For 18 crystals that contain tin, the transverse speed of sound, longitudinal speed of sound and elastic constant C11 given here were calculated with PBEsol, using the unnamed plane-wave code. These results do not establish that every crystal listed can be made. Some of them are known only from calculations.

```
crystal        structure  transverse speed of sound (km/s)  longitudinal speed of sound (km/s)  C11 (GPa)
Mg4Si3SnN8          P3m1                             4.440                               8.107     261.80
InAuSn      half-Heusler                             1.306                               3.137      99.81
IrSn              P6/mmm                             2.550                               4.688     310.01
SnPb4Se5          I4/mmm                             1.946                               3.432      92.24
SrCaSn2O6         P4/mmm                             3.909                               6.922     314.41
InCuSn      half-Heusler                             1.792                               3.686     113.14
AgSnBi              R-3m                             1.308                               2.715      58.55
V6SiSn              Pm-3                             3.074                               6.342     285.25
CdSn4Se5            I4/m                             1.999                               3.741     113.07
Sn3PbSe4           Pm-3m                             2.109                               3.782     143.76
Ni3AuSn2          P6/mmm                             2.267                               4.483     206.91
Hf2GeSn              R3m                             1.957                               3.801     119.97
Th2Sn             I4/mcm                             1.869                               3.476     117.13
Mn3Ge2Sn          P6/mmm                             3.390                               5.822     281.37
Sn2PbSe2S           P3m1                             2.179                               3.840      97.28
MoSn2             P6_222                             2.887                               5.045     240.81
Sn2Sb2O7           Fd-3m                             3.309                               6.280     277.19
Lu2Sn2O7           Fd-3m                             3.399                               6.077     336.12
```

The elastic constant C11 is highest for Lu2Sn2O7 and lowest for AgSnBi, with values of 336.12 GPa and 58.55 GPa. Where the longitudinal speed of sound is higher, the elastic constant C11 is mostly higher as well. Mg4Si3SnN8 goes against this trend. Its longitudinal speed of sound is higher than that of IrSn, 8.107 km/s against 4.688 km/s. Yet its elastic constant C11 is lower, 261.80 GPa against 310.01 GPa. Sn2PbSe2S and Th2Sn form a further exception. The longitudinal speed of sound of Sn2PbSe2S is higher (3.840 km/s versus 3.476 km/s), while its elastic constant C11 (97.28 GPa) is lower than that of Th2Sn (117.13 GPa). For the 3 crystals in the table that contain oxygen, the mean elastic constant C11 comes to 309.24 GPa. The remaining crystals have a mean of 169.41 GPa.